The band gap and ionisation energy of films with (11-20) faces

For 6 films with (11-20) faces, the band gap and ionisation energy were calculated with PBE using SIESTA, and the results are collected in the following table. All structures entering these calculations had previously been relaxed with PBEsol.

```
crystal        crystal structure   film  band gap (eV)  ionisation energy (eV)
NaS(11-20)              P6_3/mmc  8.9 Å           1.46                    3.77
ScInN2(11-20)               R-3m  6.5 Å           0.42                    4.05
CuAgI2(11-20)               P3m1  4.3 Å           2.69                    5.05
LaAlH6(11-20)               R-3m  6.4 Å           2.49                    5.23
Hg2AsI(11-20)                R3m  4.5 Å           2.47                    5.41
ZnS(11-20)                P6_3mc  9.5 Å           3.01                    6.17
```

On the whole, the ionisation energy follows the band gap, with crystals of larger band gap mostly showing a higher ionisation energy. The trend does not hold for every pair. For CuAgI2(11-20) the band gap is 2.69 eV, larger than the 2.47 eV of Hg2AsI(11-20), but the ionisation energy of CuAgI2(11-20) is 5.05 eV, which is lower than the 5.41 eV found for Hg2AsI(11-20). The two ends of the range in band gap are marked by ZnS(11-20), with 3.01 eV, and by ScInN2(11-20), with 0.42 eV.